# Calculated distance to the site's neighbours, substitution energy and change in volume per atom of point defects in crystals that contain platinum

Listed below are 17 point defects in crystals that contain platinum together with their distance to the site's neighbours, substitution energy and change in volume per atom, as calculated in the unnamed plane-wave code at the r2SCAN level.

| crystal | crystal structure | defect | mean distance to neighbours (Å) | substitution energy (eV) | change in volume (%) |
|---|---|---|---|---|---|
| PtS | P4_2/mmc | Sn-doped, cell of 32 atoms | 2.51 | 3.22 | 2.13 |
| PtSi | Pnma | Au-doped, cell of 32 atoms | 2.72 | 2.02 | 0.83 |
| Al2NiPt | I4/mmm | Au-doped, cell of 32 atoms | 2.81 | 1.64 | 0.76 |
| MgPt5P | P4/mmm | Sb-doped, cell of 28 atoms | 2.58 | 1.56 | 3.14 |
| FeNi4Pd2Pt | P4mm | Ir-doped, cell of 32 atoms | 2.62 | 0.64 | -0.16 |
| CuPt7 | Fm-3m | Au-doped, cell of 32 atoms | 2.78 | 0.54 | 0.48 |
| Zr3TiPt4Si4 | Pm | Pd-doped, cell of 24 atoms | 2.81 | 0.54 | 0.01 |
| VPt3 | I4/mmm | Pd-doped, cell of 32 atoms | 2.75 | 0.12 | -0.11 |
| Al7AgPt5Ru2 | Cm | Si-doped, cell of 45 atoms | 2.82 | 0.04 | 0.31 |
| MnPt8 | I4/mmm | Ni-doped, cell of 27 atoms | 2.75 | 0.01 | -0.86 |
| TiPt3Si4 | Pm | Ga-doped, cell of 32 atoms | 2.66 | -0.08 | 0.52 |
| Pt3Ru2 | R-3m | Pd-doped, cell of 35 atoms | 2.79 | -0.10 | -0.13 |
| Mg2Pt | I4/mcm | Al-doped, cell of 24 atoms | 2.58 | -0.12 | -0.86 |
| Cs2PtI6 | Fm-3m | Ga-doped, cell of 36 atoms | 2.81 | -0.23 | -0.54 |
| Ni3Pt | Cu3Au type | Fe-doped, cell of 32 atoms | 2.57 | -0.55 | 0.32 |
| Pt2Si3Sn2C3 | P3m1 | N-doped, cell of 40 atoms | 1.77 | -2.66 | -0.44 |
| AgPt3 | Cu3Au type | Ti-doped, cell of 32 atoms | 2.76 | -4.02 | -0.42 |

The highest substitution energy in the table belongs to Sn-doped PtS, at 3.22 eV, and the lowest to Ti-doped AgPt3, at -4.02 eV. As a general trend, a crystal with a higher substitution energy tends to have a larger change in volume per atom too. The trend does not hold for Ir-doped FeNi4Pd2Pt and Ga-doped TiPt3Si4. Although the substitution energy of Ir-doped FeNi4Pd2Pt is higher (0.64 eV against -0.08 eV), its change in volume per atom of -0.16 % is smaller than the 0.52 % of Ga-doped TiPt3Si4.

The energies below are for neutral defects, where atoms are exchanged with the pure elements.